**Maximum shift of a host atom, defect formation energy and outward shift of the neighbours across a set of tungsten vacancies in crystals that contain nitrogen**

These 6 tungsten vacancies in crystals that contain nitrogen are listed with their maximum shift of a host atom, defect formation energy and outward shift of the neighbours, which we calculated with SevenNet-0 in SevenNet.

| crystal | crystal structure | defect | max. shift of a host atom (Å) | defect formation energy (eV) | mean outward shift of neighbours (Å) |
|---|---|---|---|---|---|
| WMo3N4 | P-3m1 | W vacancy, cell of 31 atoms | 0.125 | 0.6 | -0.008 |
| WN | WC type | W vacancy, cell of 35 atoms | 0.135 | -0.6 | 0.083 |
| W6MoN7 | Cm | W vacancy (site 3 of 6), cell of 41 atoms | 0.145 | -0.5 | 0.063 |
| WMoN2 | P6_3/mmc | W vacancy, cell of 31 atoms | 0.179 | 0.7 | -0.038 |
| Ta2WMoN4 | P-6m2 | W vacancy, cell of 31 atoms | 0.199 | 0.6 | 0.073 |
| TaWN2 | P-6m2 | W vacancy, −1.2% biaxial strain in the (0001) plane, cell of 35 atoms | 0.393 | 0.0 | 0.018 |

Defect formation energy and outward shift of the neighbours roughly move against each other: where the defect formation energy is higher, the outward shift of the neighbours is mostly smaller. Take the W vacancy in Ta2WMoN4 and the W vacancy in TaWN2: the defect formation energy is higher for the W vacancy in Ta2WMoN4 (0.6 eV against 0.0 eV), but the outward shift of the neighbours is larger (0.073 Å against 0.018 Å). The defect formation energy spans from the W vacancy in WN, at -0.6 eV, to the W vacancy in WMoN2, at 0.7 eV.

The defects are neutral, and their energies refer to atoms exchanged with the pure elements.